## Computed values of minimum direct gaps for crystals that contain nitrogen

The following table gives 8 crystals that contain nitrogen together with their minimum direct gaps, as obtained from RPBE calculations run in GPAW 26.7.0. The structures themselves come from an earlier relaxation with PBEsol, not from the method used for the properties. The mean atomic mass in the table is not a calculated result. It follows directly from the chemical formula.

```
crystal   structure  mean atomic mass (u)  minimum direct gap (eV)
Li6SbN        P-6m2                  22.2                     0.30
AlBPN        Pmc2_1                  20.7                     1.05
ScN        P6_3/mmc                  29.5                     1.19
B2PN            R3m                  16.7                     1.36
Zr3Si3N8        P-6                  33.6                     2.18
Ti3Si3N8        P-6                  24.3                     2.24
Hf3Si3N8        P-6                  52.3                     2.42
Ca2IN          R-3m                  55.3                     2.45
```

If you sort the table by minimum direct gap, you will find that a larger minimum direct gap generally means a higher mean atomic mass. One exception is worth pointing out: B2PN has a larger minimum direct gap than Li6SbN (1.36 eV against 0.30 eV), but its mean atomic mass is lower, 16.7 u compared with 22.2 u. It helps to split the table in two. Of the crystals, 3 contain silicon, and their mean minimum direct gap is 2.28 eV, whereas the other crystals have a mean of 1.27 eV.